Worked example: density of states near the Fermi level, volume per atom and density of crystals of two elements

Here we look at 13 crystals of two elements. Their density of states near the Fermi level, volume per atom and density were calculated with SCAN, using GPAW 26.7.0, and are collected in the table. The mean atomic mass is not a result of the calculations. It follows directly from the chemical formula.

| crystal | structure | mean atomic mass (u) | DOS within 0.2 eV of the Fermi level (states/eV per atom) | volume per atom (Å³) | density (g/cm³) |
|---|---|---|---|---|---|
| NbN | WC type | 53.46 | 0.1 | 10.77 | 8.24 |
| ZrB2 | P6/mmm | 37.61 | 0.1 | 10.20 | 6.12 |
| YBi | rock salt | 148.94 | 0.1 | 30.93 | 8.00 |
| NaAu5 | P6/mmm | 167.97 | 0.2 | 20.31 | 13.73 |
| Al3Ag | Pmmm | 47.20 | 0.3 | 16.27 | 4.82 |
| In2Ag | C2/m | 112.50 | 0.4 | 21.76 | 8.58 |
| GaSi | I-4m2 | 48.90 | 0.4 | 16.75 | 4.85 |
| TiAl3 | Pmmm | 32.20 | 0.5 | 16.06 | 3.33 |
| GaAs | rock salt | 72.32 | 0.5 | 18.84 | 6.38 |
| AgF | rock salt | 63.43 | 0.5 | 14.84 | 7.10 |
| SiPb | CsCl type | 117.64 | 0.6 | 23.22 | 8.41 |
| LaPb3 | Cu3Au type | 190.13 | 0.6 | 29.74 | 10.62 |
| VCl | rock salt | 43.20 | 0.8 | 18.65 | 3.85 |

The volume per atom ranges from 10.20 Å³ for ZrB2 up to 30.93 Å³ for YBi. On the whole, a higher mean atomic mass goes with a larger volume per atom in this table. Check AgF and VCl for yourself. AgF has the higher mean atomic mass (63.43 u, against 43.20 u for VCl), yet its volume per atom (14.84 Å³) is smaller than that of VCl (18.65 Å³).